# Calculated minimum direct gaps for crystals that contain selenium

The numbers in this table are calculated, not measured: minimum direct gaps for 8 crystals that contain selenium, from PBE+D4 runs in CP2K 2026.2. Before these calculations, all structures had been relaxed with PBE+D3(BJ). The mean atomic mass is not a calculated result. It follows directly from the formula.

| crystal | minimum direct gap (eV) | mean atomic mass (u) |
|---|---|---|
| Ga4Te2SeS (P3m1) | 0.480 | 81 |
| Ga2TeSe (P3m1) | 0.158 | 87 |
| GaIn3Se3S (Pm) | 0.442 | 85 |
| GaSe (R3m) | 0.735 | 74 |
| Sb2Te2Se (R3m) | 0.208 | 116 |
| Ga4TeSe2S (P2/m) | 0.715 | 75 |
| GaInSeS (P3m1) | 0.490 | 74 |
| Al4Te2SeS (P3m1) | 1.268 | 59 |

Al4Te2SeS comes out with the largest minimum direct gap, 1.268 eV. The smallest minimum direct gap belongs to Ga2TeSe, at 0.158 eV. Minimum direct gap and mean atomic mass tend to move in opposite directions here: where the minimum direct gap is larger, the mean atomic mass is mostly lower.

Compare Sb2Te2Se with Ga2TeSe: minimum direct gap is 0.208 eV and 0.158 eV, mean atomic mass is 116 u and 87 u. So Sb2Te2Se has the larger minimum direct gap but the higher mean atomic mass. If we group the 5 crystals that contain sulfur on their own, their minimum direct gap averages 0.679 eV. The others average 0.367 eV.